# Calculated maximum atomic spin moment, formation energy and volume per atom for crystals that contain strontium

I ran PBE calculations in VASP for 13 crystals that contain strontium, and the table gives their maximum atomic spin moment, formation energy and volume per atom. Mean atomic masses are taken from the formulas and are not calculated results.

```
crystal              max. spin moment of an atom (μB)  mean atomic mass (u)  formation energy (eV/atom)  volume per atom (Å³)
SrMnNi2Au2 (Pnma)                                 3.5                 109.0                      -0.172                  19.1
SrMnPt (Pmc2_1)                                   4.0                 112.5                      -0.371                  23.0
SrFeCu9P4 (C2/m)                                  1.2                  56.0                      -0.248                  14.0
SrNi5As3 (Cmcm)                                   0.0                  67.3                      -0.516                  15.3
Ba3SrMn4O12 (P-3m1)                               2.7                  45.6                      -2.257                  12.9
SrNi4Ge2 (I4/mcm)                                 0.0                  66.8                      -0.345                  15.1
SrCo3Rh3As4 (P-6m2)                               0.3                  79.3                      -0.431                  15.2
SrZn2Co4 (I4/mcm)                                 1.4                  64.9                       0.042                  15.8
Sr3Ru2SnO9 (Cmmm)                                 1.4                  48.5                      -1.895                  13.0
SrNi4PbO6 (Cmmm)                                  0.4                  52.1                      -1.105                  13.8
SrMg2Co9 (P6_3/mmc)                               1.7                  55.6                       0.102                  14.0
SrMn2P4 (Fddd)                                    0.2                  45.9                      -0.588                  17.3
KSr2Ni8Sn3 (Pnnm)                                 0.0                  74.3                      -0.141                  19.8
```

The mean atomic mass and the volume per atom tend to move together in this set: crystals with a higher mean atomic mass usually have a larger volume per atom. An exception to this is SrFeCu9P4. Its mean atomic mass (56.0 u) is higher than that of SrMn2P4 (45.9 u), yet its volume per atom (14.0 Å³) is smaller than the 17.3 Å³ of SrMn2P4. In this set, SrMnPt has the largest volume per atom and Ba3SrMn4O12 the smallest volume per atom, with values of 23.0 Å³ and 12.9 Å³. Crystals that contain oxygen (3 of them) average 13.2 Å³ in volume per atom, while the others average 16.9 Å³. PBE usually gives volumes slightly larger than measured, and so densities slightly too low.